Elastic constant C11, elastic constant C44 and Debye temperature of crystals of space group R3m

For 9 crystals of space group R3m, the table gives the elastic constant C11, elastic constant C44 and Debye temperature that PBEsol calculations in GPAW yield. The calculations do not produce the mean atomic mass. It follows from the formula.

| crystal | C11 (GPa) | C44 (GPa) | mean atomic mass (u) | elastic Debye temperature (K) |
|---|---|---|---|---|
| ZnSiN2 | 336.94 | 77.06 | 30.4 | 666.2 |
| BaTiO3 | 268.03 | 45.56 | 46.6 | 448.7 |
| GeS | 131.19 | 57.58 | 52.3 | 368.3 |
| CsGeCl3 | 29.77 | 14.07 | 62.4 | 191.3 |
| ZnHgTeSe | 70.66 | 16.07 | 118.1 | 171.1 |
| BiSb | 89.28 | 24.02 | 165.4 | 166.8 |
| CsGeBr3 | 33.95 | 11.69 | 89.1 | 161.3 |
| Hg2SeS | 79.77 | 12.47 | 128.1 | 152.6 |
| CsGeI3 | 32.97 | 7.92 | 117.2 | 131.3 |

In most cases, a crystal with a higher elastic constant C44 also shows a higher Debye temperature. The tendency does not hold for BiSb and CsGeCl3. Although BiSb has a higher elastic constant C44 (24.02 GPa against 14.07 GPa), its Debye temperature is lower than that of CsGeCl3 (166.8 K against 191.3 K). The lowest elastic constant C44 belongs to CsGeI3 (7.92 GPa), the highest elastic constant C44 to ZnSiN2 (77.06 GPa). The 3 crystals that contain caesium have a mean elastic constant C44 of 11.23 GPa, the others a mean of 38.79 GPa. When one element moves down its group and the rest stays the same, the elastic constant C44 decreases each time: CsGeCl3 14.07 GPa, CsGeBr3 11.69 GPa, CsGeI3 7.92 GPa.